Effective electron mass and minimum direct gap of crystals that contain oxygen

For 10 crystals that contain oxygen, we calculated the effective electron mass and minimum direct gap with PBE+U, running GPAW. Here is what came out. All geometries come from an earlier relaxation with PBEsol. We did not calculate the mean atomic mass. It is simply worked out from the formula.

\begin{tabular}{lrrrr}
\hline
crystal & structure & electron mass (mₑ) & minimum direct gap (eV) & mean atomic mass (u) \\
\hline
Mg3ZnSi2O8 & Pmc2\_1 & 0.4 & 4.2 & 23.03 \\
AlGaCu2O4 & P-3m1 & 0.5 & 2.9 & 35.97 \\
Li2TaAsO6 & R-3 & 0.7 & 3.4 & 36.57 \\
Li2TaSbO6 & R-3 & 0.6 & 3.5 & 41.26 \\
ScInCu2O4 & C2/m & 0.5 & 1.6 & 43.86 \\
GaInCu2O4 & P2/m & 0.4 & 0.9 & 46.95 \\
Cu4SO & P-43m & 0.5 & 1.6 & 50.37 \\
WSnO5 & Pmc2\_1 & 0.5 & 2.3 & 54.65 \\
CaTa2O6 & P4\_2/mnm & 2.3 & 2.7 & 55.33 \\
Ta2CuAgO6 & R32 & 0.6 & 1.5 & 62.93 \\
\hline
\end{tabular}

- On the whole, the mean atomic mass goes down as the minimum direct gap goes up, although some crystals may not fit the trend.
- CaTa2O6 and GaInCu2O4 go against this. The minimum direct gap of CaTa2O6 is larger (2.7 eV versus 0.9 eV), but its mean atomic mass, 55.33 u, is higher than the 46.95 u of GaInCu2O4.
- Splitting the table, we find a mean minimum direct gap of 1.7 eV for the 5 crystals that contain copper and 3.2 eV for the others.